This table lists the elastic constant C44, bulk modulus and lattice parameter a of 8 crystals with the rock-salt structure. All values were calculated with PET-MAD-S 1.6 in UPET.

```
crystal  C44 (GPa)  bulk modulus (GPa)  a (Å)
SnS             17               56.06   5.83
NaH             23               19.87   4.78
AlN            288              229.94   4.04
WC              65              337.49   4.36
TlI              1               15.38   7.04
PbS             16               56.71   5.98
SnC            137              155.41   4.75
GeS             21               56.48   5.42
```

The lattice parameter a and the elastic constant C44 mostly move in opposite directions: a larger lattice parameter a usually comes with a lower elastic constant C44. SnC and WC go against this tendency. SnC has the larger lattice parameter a of the two (4.75 Å against 4.36 Å), yet its elastic constant C44 (137 GPa) is higher than that of WC (65 GPa).

The elastic constant C44 ranges from 1 GPa for TlI to 288 GPa for AlN. Down one group of the periodic table, with everything else unchanged, the elastic constant C44 falls step by step: GeS 21 GPa, SnS 17 GPa, PbS 16 GPa.